### Minimum direct gap, minimum optical phonon frequency, maximum zone-centre phonon frequency without LO shift and lattice parameter a of crystals of space group P-4m2 that contain selenium

This table contains 8 crystals of space group P-4m2 that contain selenium with their minimum direct gap, minimum optical phonon frequency, maximum zone-centre phonon frequency without LO shift and lattice parameter a, calculated with LDA in GPAW 26.7.0.

| crystal | minimum direct gap (eV) | min. optical phonon at Γ (cm⁻¹) | max. phonon at Γ, no LO shift (cm⁻¹) | a (Å) |
|---|---|---|---|---|
| Mg2SeS | 2.74 | 96.67 | 333 | 4.05 |
| CsRbMgSe2 | 1.73 | 51.58 | 252 | 4.82 |
| Be4Te3Se | 1.70 | 77.58 | 568 | 3.85 |
| CsNaMgSe2 | 1.61 | -56.86 | 263 | 4.66 |
| Zn2SeS | 1.60 | 81.00 | 298 | 3.84 |
| Cd2SeS | 0.62 | 47.13 | 264 | 4.15 |
| MgHgSe2 | 0.59 | 37.01 | 288 | 4.26 |
| CsMgAgSe2 | 0.51 | -64.07 | 263 | 4.55 |

The largest value of lattice parameter a belongs to CsRbMgSe2 (4.82 Å), the smallest to Zn2SeS (3.84 Å). Crystals with a higher maximum zone-centre phonon frequency without LO shift tend to have a smaller lattice parameter a. Mg2SeS departs from the tendency relative to Zn2SeS: maximum zone-centre phonon frequency without LO shift 333 cm⁻¹ against 298 cm⁻¹, lattice parameter a 4.05 Å against 3.84 Å. Its lattice parameter a is thus larger although its maximum zone-centre phonon frequency without LO shift is higher. Mean lattice parameter a: 4.68 Å for the 3 crystals that contain caesium, 4.03 Å for the rest. Where the phonon table shows a negative frequency, the frequency is imaginary, and the structure is not stable in this form.